**Crystals of space group P3m1: mean nearest-neighbour distance, formation energy, Fermi velocity and density**

The table below holds calculated values of mean nearest-neighbour distance, formation energy, Fermi velocity and density for 9 crystals of space group P3m1. All of them come from PBE runs in VASP 6.6.1.

| crystal | mean nearest-neighbour distance (Å) | formation energy (eV/atom) | mean Fermi velocity (×10⁵ m/s) | density (g/cm³) |
|---|---|---|---|---|
| NbVN | 2.0662 | −0.839 | 4.418 | 7.1 |
| AlWCO | 1.9237 | −0.681 | 3.107 | 8.3 |
| TiAl2Ni | 2.5986 | −0.212 | 1.987 | 4.5 |
| CoRhBiAs | 2.5340 | −0.073 | 4.418 | 10.4 |
| FeRhBiAs | 2.5532 | 0.028 | 2.945 | 10.0 |
| Fe2CoNi | 2.4989 | 0.061 | 2.459 | 8.4 |
| InCuAg2 | 2.7977 | 0.107 | 10.405 | 9.1 |
| NiAgPdSn | 2.6458 | 0.135 | 3.594 | 9.3 |
| TaRuW | 2.7435 | 0.149 | 4.367 | 15.9 |

The table shows a tendency for the formation energy to increase with the mean nearest-neighbour distance. Compare TiAl2Ni with Fe2CoNi: TiAl2Ni has the larger mean nearest-neighbour distance (2.5986 Å versus 2.4989 Å) but the lower formation energy (−0.212 eV/atom versus 0.061 eV/atom).